### Computed outward shift of the neighbours and maximum shift of a host atom for a set of mercury vacancies

The table below collects the outward shift of the neighbours and maximum shift of a host atom for 11 mercury vacancies. Every value comes from a PBEsol calculation carried out in the unnamed plane-wave code.

```json
[
  {"crystal": "Cd3HgTe2SeS", "crystal structure": "Cm", "defect": "Hg vacancy, cell of 31 atoms", "mean outward shift of neighbours (Å)": -0.3, "max. shift of a host atom (Å)": 0.46},
  {"crystal": "HgCdTe2", "crystal structure": "Cm", "defect": "Hg vacancy (site 2 of 3), cell of 35 atoms", "mean outward shift of neighbours (Å)": -0.3, "max. shift of a host atom (Å)": 0.34},
  {"crystal": "Ba2CuHgS4", "crystal structure": "P4/mmm", "defect": "Hg vacancy, cell of 31 atoms", "mean outward shift of neighbours (Å)": 0.2, "max. shift of a host atom (Å)": 0.65},
  {"crystal": "Zn3HgS4", "crystal structure": "P-4m2", "defect": "Hg vacancy, +1.2% biaxial strain in the (001) plane, cell of 31 atoms", "mean outward shift of neighbours (Å)": -0.2, "max. shift of a host atom (Å)": 0.18},
  {"crystal": "CaHg", "crystal structure": "Cmmm", "defect": "Hg vacancy, +1% biaxial strain in the (110) plane, cell of 31 atoms", "mean outward shift of neighbours (Å)": 0.0, "max. shift of a host atom (Å)": 0.02},
  {"crystal": "HgP4", "crystal structure": "P2_1/c", "defect": "Hg vacancy, cell of 39 atoms", "mean outward shift of neighbours (Å)": -0.3, "max. shift of a host atom (Å)": 0.58},
  {"crystal": "ZnHg3Te2Se2", "crystal structure": "Cm", "defect": "Hg vacancy (next to 1 Se and 3 Te), cell of 31 atoms", "mean outward shift of neighbours (Å)": -0.4, "max. shift of a host atom (Å)": 0.45},
  {"crystal": "CdHg3Te4", "crystal structure": "Pmm2", "defect": "Hg vacancy (site 2 of 4), cell of 31 atoms", "mean outward shift of neighbours (Å)": -0.3, "max. shift of a host atom (Å)": 0.32},
  {"crystal": "ZnHg2Te3", "crystal structure": "C2", "defect": "Hg vacancy, −2% biaxial strain in the (100) plane, cell of 23 atoms", "mean outward shift of neighbours (Å)": -0.2, "max. shift of a host atom (Å)": 0.64},
  {"crystal": "Zn3CdHg3Te7", "crystal structure": "R3m", "defect": "Hg vacancy (site 3 of 3), cell of 41 atoms", "mean outward shift of neighbours (Å)": -0.3, "max. shift of a host atom (Å)": 0.37},
  {"crystal": "BaHgO2", "crystal structure": "R-3m", "defect": "Hg vacancy, cell of 27 atoms", "mean outward shift of neighbours (Å)": 0.2, "max. shift of a host atom (Å)": 0.18}
]
```

No clear trend connects the outward shift of the neighbours with the maximum shift of a host atom here. Among the crystals listed, the largest maximum shift of a host atom belongs to the Hg vacancy in Ba2CuHgS4 (0.65 Å) and the smallest maximum shift of a host atom to the Hg vacancy in CaHg (0.02 Å).